# Maximum gap near the Fermi level, outward shift of the neighbours and maximum shift of a host atom for point defects in crystals that contain vanadium

The table below lists the maximum gap near the Fermi level, outward shift of the neighbours and maximum shift of a host atom of 15 point defects in crystals that contain vanadium, all calculated with PBE in VASP 6.6.1.

| crystal | crystal structure | defect | max. gap near the Fermi level (eV) | mean outward shift of neighbours (Å) | max. shift of a host atom (Å) |
|---|---|---|---|---|---|
| ZrV2H2O6 | – | V vacancy, sheet, cell of 32 atoms | 0.77 | -0.7 | 1.729 |
| Mg2VBiO6 | Pnma | V vacancy, cell of 39 atoms | 0.65 | -0.1 | 1.362 |
| Hf2TiVO8 | Pm | Hf vacancy (site 2 of 2), cell of 23 atoms | 1.81 | 0.3 | 0.980 |
| VSbC2 | R3m | C vacancy (4-fold site), cell of 27 atoms | 0.25 | -0.4 | 0.605 |
| TaNbV2O10 | Pm | O vacancy (site 8 of 8), cell of 27 atoms | 1.26 | 0.3 | 0.354 |
| Hf2VAlO8 | I-4 | O vacancy (next to 1 V), cell of 23 atoms | 1.02 | -0.1 | 0.346 |
| Na3VH6O7 | R3 | O vacancy (4-fold site), cell of 33 atoms | 2.96 | 0.3 | 0.259 |
| MgV2O6 | C2/m | Mg-on-V antisite, cell of 27 atoms | 1.81 | 0.2 | 0.255 |
| LuVO4 | I4_1/a | O vacancy, cell of 23 atoms | 1.79 | 0.1 | 0.245 |
| Li2VAlO4 | P2/m | V vacancy, cell of 31 atoms | 1.57 | 0.1 | 0.187 |
| NbVO5 | Cm | V-on-Nb antisite, cell of 28 atoms | 1.42 | -0.1 | 0.159 |
| Ta2VO6 | P4_2/mnm | V vacancy, cell of 35 atoms | 1.54 | 0.1 | 0.153 |
| LiMgVO4 | Cmcm | Mg-on-Li antisite, cell of 28 atoms | 2.99 | 0.0 | 0.117 |
| VF2 | P4_2/mnm | F vacancy, cell of 23 atoms | 0.29 | -0.1 | 0.112 |
| VInSi2O8 | I-4m2 | V-on-Si antisite (site 1 of 2), cell of 36 atoms | 0.85 | 0.1 | 0.084 |

Crystals with a larger maximum gap near the Fermi level mostly have a larger outward shift of the neighbours as well. Check the Mg-on-Li antisite in LiMgVO4 and the O vacancy in TaNbV2O10 for yourself. The Mg-on-Li antisite in LiMgVO4 has the larger maximum gap near the Fermi level (2.99 eV, against 1.26 eV for the O vacancy in TaNbV2O10), yet its outward shift of the neighbours (0.0 Å) is smaller than that of the O vacancy in TaNbV2O10 (0.3 Å). The largest maximum gap near the Fermi level in the table is that of the Mg-on-Li antisite in LiMgVO4, at 2.99 eV. At the other end stands the C vacancy in VSbC2, with 0.25 eV.